# On the band gap, electron affinity and ionisation energy of films that contain nitrogen

This section records the band gap, electron affinity and ionisation energy calculated for 20 films that contain nitrogen. All values came from HSE06 calculations carried out in VASP. Prior to these calculations, PBEsol had been used to relax the crystal structures.

```
crystal            crystal structure                     film  band gap (eV)  electron affinity (eV)  ionisation energy (eV)
Al2In2PN3(010)                    Cm                    3.5 Å          3.024                   3.321                    6.34
CdCN2(110)                     I-42d                   13.8 Å          3.424                   3.252                    6.68
ScGaN2(11-20)                   P3m1                   10.1 Å          2.996                   2.004                    5.00
MgSnN2(11-20)                    R3m                    3.4 Å          2.237                   3.875                    6.11
BaHfN2(11-20)                    R3m                    9.1 Å          1.214                   2.161                    3.37
Ba9Sc2GaN9(0001)                   –   8 Å, Sc at the surface          1.122                   1.747                    2.87
Al3GaIn2N6(10-10)                  –   9 Å, In at the surface          2.193                   3.603                    5.80
AlNO4(100)                      P2_1                   11.6 Å          3.796                   4.897                    8.69
ScGa2InN4(11-20)                P3m1                    8.4 Å          2.397                   3.151                    5.55
Zn2NCl(100)                   Pna2_1                    9.1 Å          3.051                   3.382                    6.43
BN(10-10)                   wurtzite                   13.2 Å          5.259                   2.043                    7.30
YAl4N5(100)                     C2/m                   13.0 Å          1.262                   4.747                    6.01
Al2PN(11-20)                    P3m1                    3.5 Å          3.550                   2.816                    6.37
GaAlN2(11-20)                   P3m1                    9.4 Å          3.610                   3.013                    6.62
Al5Ga2N7(110)                      –  11 Å, Ga at the surface          3.704                   3.102                    6.81
InAlN2(11-20)                      –   8 Å, In at the surface          2.138                   3.857                    5.99
GaInN2(10-10)                   R-3m                    5.4 Å          0.254                   4.598                    4.85
Ga4AsPN2(11-20)                    –    7 Å, P at the surface          1.349                   4.130                    5.48
Ca3AsN(001)                     Pnma                   13.3 Å          0.951                   1.412                    2.36
AlN(001)                   rock salt                   10.1 Å          4.321                   1.259                    5.58
```

A larger band gap was usually found in the crystals whose ionisation energy was higher. One exception was Zn2NCl(100), whose ionisation energy of 6.43 eV was higher than the 5.58 eV of AlN(001), while its band gap, 3.051 eV, was smaller than that of AlN(001), 4.321 eV. Of the crystals in the table, AlNO4(100) had the highest ionisation energy, at 8.69 eV, and Ca3AsN(001) the lowest, at 2.36 eV. The 3 crystals that contain scandium had a mean ionisation energy of 4.47 eV, compared with 5.93 eV for the others.